## Calculated volumes per atom of crystals of space group R-3m

For 10 crystals of space group R-3m, we calculated volumes per atom with PW91, using VASP 6.6.1. The results are given in the following table. Note on the table: the mean atomic mass follows from the formula and is not an output of the calculations.

| crystal | mean atomic mass (u) | volume per atom (Å³) |
|---|---|---|
| Bi | 209.0 | 36.847 |
| Sb | 121.8 | 31.870 |
| LaPt2Si | 139.3 | 20.668 |
| LaPd2Si | 95.0 | 20.437 |
| LaNi2Si | 71.1 | 17.640 |
| LaCo2Si | 71.2 | 17.429 |
| AgMo | 101.9 | 16.590 |
| Co3NiSi8 | 38.3 | 12.958 |
| TaNbC2 | 74.5 | 11.386 |
| ZrWN2 | 75.8 | 11.132 |

The volume per atom and the mean atomic mass tend to rise together: a larger volume per atom usually comes with a higher mean atomic mass. An exception is found in LaNi2Si and ZrWN2. The volume per atom is 17.640 Å³ for LaNi2Si and 11.132 Å³ for ZrWN2, so LaNi2Si has the larger volume per atom, while its mean atomic mass, 71.1 u, is lower than that of ZrWN2, 75.8 u.